### Surface energy, work function and mean nearest-neighbour distance of films with (100) faces

This entry covers 16 films with (100) faces. Their surface energy, work function and mean nearest-neighbour distance come from LDA calculations run in SIESTA.

```
crystal        crystal structure    film  surface energy (J/m²)  work function (eV)  mean nearest-neighbour distance (Å)
Nb2WMo2(100)                C2/m  13.0 Å                  3.211               3.518                                 2.65
TiMo(100)                   Cmmm  11.1 Å                  3.030               3.292                                 2.57
WP(100)                     Pnma  11.4 Å                  2.774               4.977                                 2.43
Ni2Cu5(100)                 C2/m   8.2 Å                  2.732               4.758                                 2.41
OsSb2(100)                  Pnnm  14.9 Å                  2.269               4.630                                 2.59
NiPtSi2(100)              Pmn2_1   3.5 Å                  2.143               4.800                                 2.25
NiGe(100)                   Pnma   5.3 Å                  2.136               4.642                                 2.32
PdSi(100)                   Pnma  11.1 Å                  2.058               4.966                                 2.40
TiSiGe(100)                 Fdd2   3.7 Å                  2.022               3.952                                 2.48
Co2SiGe(100)                P2_1   8.9 Å                  1.959               4.653                                 2.30
NiAs2(100)                  Pnnm  11.8 Å                  1.733               4.823                                 2.28
Y3Au2(100)                P4/mbm   4.0 Å                  1.624               2.877                                 2.83
TiGaSb(100)                 Fdd2   7.9 Å                  1.516               4.229                                 2.65
Ca2Au2Pb(100)             P4/mbm  11.9 Å                  1.155               2.776                                 2.90
Ag3Sn(100)                  Pmmn   4.8 Å                  1.066               4.699                                 2.89
InBi(100)                 P4/nmm  14.7 Å                  0.609               4.183                                 3.07
```

Looking at the work function, Ca2Au2Pb(100) is at the low end of the table with 2.776 eV and WP(100) at the high end with 4.977 eV. Crystals with a larger mean nearest-neighbour distance mostly have a smaller work function.

It does not hold for Ag3Sn(100) and TiSiGe(100). Here the crystal with the larger mean nearest-neighbour distance, Ag3Sn(100) (2.89 Å against 2.48 Å), is also the one whose work function is larger (4.699 eV against 3.952 eV). The 4 crystals that contain nickel have a mean work function of 4.756 eV, the others one of 4.063 eV. Although the mean nearest-neighbour distance is almost the same for Ca2Au2Pb(100) and Ag3Sn(100), at 2.90 Å and 2.89 Å, the work function differs clearly: 2.776 eV against 4.699 eV.